### Crystals of space group Pmc2_1: calculated volume per atom and density

The volume per atom and density in this table belong to 10 crystals of space group Pmc2_1 and result from calculations with LAK in VASP. You do not need a calculation for the mean atomic mass, since the formula already gives it.

```
crystal   volume per atom (Å³)  density (g/cm³)  mean atomic mass (u)
AuPTeI                  31.492            6.360                 120.6
AlSbN2                  16.794            4.369                  44.2
TiPtSiGe                16.475            8.660                  85.9
PdPtSi2                 15.372            9.659                  89.4
NiIrGe2                 15.023           10.947                  99.0
ZnSnN2                  13.913            6.329                  53.0
CoPdSi2                 13.377            6.875                  55.4
InAlN2                  13.060            5.398                  42.5
GaBPN                   12.102            4.306                  31.4
AlBPN                   11.676            2.943                  20.7
```

As the mean atomic mass rises, the volume per atom tends to rise too. NiIrGe2 and AlSbN2 go against the tendency. The mean atomic mass of NiIrGe2 is higher (99.0 u, compared with 44.2 u), and still its volume per atom is smaller: 15.023 Å³ compared with 16.794 Å³. The volume per atom ranges from 11.676 Å³ for AlBPN up to 31.492 Å³ for AuPTeI.